Volume per atom and density of crystals of three elements

This entry holds the volume per atom and density of 14 crystals of three elements, as calculated with SevenNet-0+D3(BJ) in SevenNet 0.13.0. Unlike the other columns, the mean atomic mass is taken from the formula rather than calculated.

| crystal | structure | volume per atom (Å³) | mean atomic mass (u) | density (g/cm³) |
|---|---|---|---|---|
| CdAl2O4 | spinel | 10.65 | 32.9 | 5.13 |
| GaAlN2 | Pmn2_1 | 10.93 | 31.2 | 4.73 |
| V2ZnO6 | C2/m | 11.29 | 29.3 | 4.30 |
| Ge2CO2 | I-4m2 | 11.93 | 37.9 | 5.27 |
| TiSi2O6 | C2 | 14.71 | 22.2 | 2.51 |
| FeC5O5 | C2/c | 14.76 | 17.8 | 2.00 |
| BaZrO3 | cubic perovskite | 15.16 | 55.3 | 6.06 |
| Rb2MnF4 | I4/mmm | 18.22 | 43.1 | 3.93 |
| NbInO4 | Imm2 | 21.07 | 45.3 | 3.57 |
| GaInS2 | R3m | 23.56 | 62.2 | 4.38 |
| CaIn2P2 | P6_3/mmc | 24.44 | 66.3 | 4.51 |
| Al2SbAs | P-4m2 | 25.61 | 62.7 | 4.06 |
| Zn3BeTe4 | R3m | 26.53 | 89.4 | 5.60 |
| MnHgSe2 | Cm | 27.13 | 103.4 | 6.33 |

The volume per atom is largest for MnHgSe2, with 27.13 Å³, and smallest for CdAl2O4, with 10.65 Å³. Broadly, a higher mean atomic mass comes with a larger volume per atom in this table, although the pattern is not strict. CdAl2O4 and FeC5O5 go against this tendency. CdAl2O4 has the higher mean atomic mass (32.9 u against 17.8 u), yet its volume per atom is smaller (10.65 Å³ against 14.76 Å³). For the 7 entries that contain oxygen, the mean volume per atom is 14.22 Å³. The remaining entries give 22.35 Å³.